**Exercise on lanthanum-doped crystals: density of states near the Fermi level, distance to the site's neighbours, substitution energy and change in volume per atom**

The table below lists the density of states near the Fermi level, distance to the site's neighbours, substitution energy and change in volume per atom of 7 lanthanum-doped crystals, all calculated with PBE in the unnamed code.

| crystal | crystal structure | defect | DOS within 0.4 eV of the Fermi level (states/eV per atom) | mean distance to neighbours (Å) | substitution energy (eV) | change in volume (%) |
|---|---|---|---|---|---|---|
| Lu8Te | P-62m | La-doped, cell of 27 atoms | 1.08 | 3.56 | 0.233 | 1.0 |
| CaSi2 | R-3m | La-doped, cell of 24 atoms | 0.24 | 3.11 | −0.301 | 0.4 |
| YScCo4B4 | P4/mmm | La-doped, cell of 40 atoms | 0.45 | 2.98 | 0.804 | 1.7 |
| Sr2HfRuO6 | C2/m | La-doped, cell of 40 atoms | 0.32 | 2.81 | −1.332 | 0.1 |
| Ba2YCu3O8 | P4/mmm | La-doped, cell of 28 atoms | 0.39 | 2.63 | −3.262 | −1.1 |
| HfB2 | P6/mmm | La-doped, cell of 54 atoms | 0.07 | 2.62 | 4.326 | 2.4 |
| SrCu2O3 | Pmmn | La-doped, cell of 48 atoms | 0.32 | 2.58 | −1.753 | −0.1 |

Of the crystals in the table, La-doped HfB2 has the highest substitution energy, 4.326 eV, and La-doped Ba2YCu3O8 has the lowest, −3.262 eV. In this set, every crystal holds the same place in the ranking by substitution energy as in the ranking by change in volume per atom.